For 11 crystals that contain oxygen, the band gaps were calculated with LDA in GPAW. The values are given below. Prior to these calculations, all structures had been relaxed with PBEsol. Mean atomic masses are taken from the formulas, not from the calculations. Measured band gaps are usually larger than those calculated with LDA.

```
crystal,structure,band gap (eV),mean atomic mass (u)
KTaO3,R-3,4.5,54
TiSi3O8,P3,4.3,22
LiGaO2,R-3m,4.0,27
Sr4Zr3HfO12,P4/m,3.7,50
HfTiO4,Pmc2_1,2.7,48
MgGeO3,C2/m,2.6,29
Nb4As3PO16,P1,2.1,37
KLaSn2O6,P4/mmm,1.4,51
MgFeO2,P4/mmm,0.0,28
VRuO4,Cmmm,0.0,36
ZrNbSi2O8,I-4m2,0.0,31
```

No tendency linking the mean atomic mass to the band gap can be made out from these values.